Volume per atom, density of states near the Fermi level and density of elemental crystals

This data set contains 19 elemental crystals. For each, VASP with TPSS provides the calculated volume per atom, density of states near the Fermi level and density.

| crystal | structure | volume per atom (Å³) | DOS within 0.2 eV of the Fermi level (states/eV per atom) | density (g/cm³) |
|---|---|---|---|---|
| K | bcc | 76.83 | 0.8 | 0.8 |
| Sr | bcc | 53.68 | 1.3 | 2.7 |
| Na | bcc | 37.86 | 0.5 | 1.0 |
| La | hcp | 36.31 | 1.8 | 6.4 |
| Sn | diamond | 36.16 | 0.1 | 5.5 |
| Sn | P6_3/mmc | 36.11 | 0.0 | 5.5 |
| Sn | I4_1/amd | 27.59 | 0.5 | 7.1 |
| Sn | I4/mmm | 26.94 | 0.5 | 7.3 |
| Ge | diamond | 23.76 | 0.0 | 5.1 |
| Ge | Ia-3 | 21.67 | 0.2 | 5.6 |
| Nb | Fd-3m | 18.63 | 1.0 | 8.3 |
| Au | P6_3/mmc | 17.46 | 0.3 | 18.7 |
| Ag | fcc | 17.10 | 0.3 | 10.5 |
| Mo | bcc | 15.67 | 0.6 | 10.2 |
| Pd | P6_3/mmc | 14.91 | 2.2 | 11.9 |
| Ir | I4/mmm | 14.76 | 1.2 | 21.6 |
| Cu | P6_3/mmc | 11.43 | 0.3 | 9.2 |
| Cr | bcc | 11.18 | 0.7 | 7.7 |
| Ni | fcc | 10.48 | 1.5 | 9.3 |

Crystals with a larger volume per atom mostly have a lower density. Compare Au with Cr: Au has a larger volume per atom (17.46 Å³ against 11.18 Å³), and still its density is higher (18.7 g/cm³ against 7.7 g/cm³). Density equals mean atomic mass over volume per atom. The volume per atom is larger for Au, but its mean atomic mass of 197.0 u exceeds the 52.0 u of Cr, so Au has the higher density.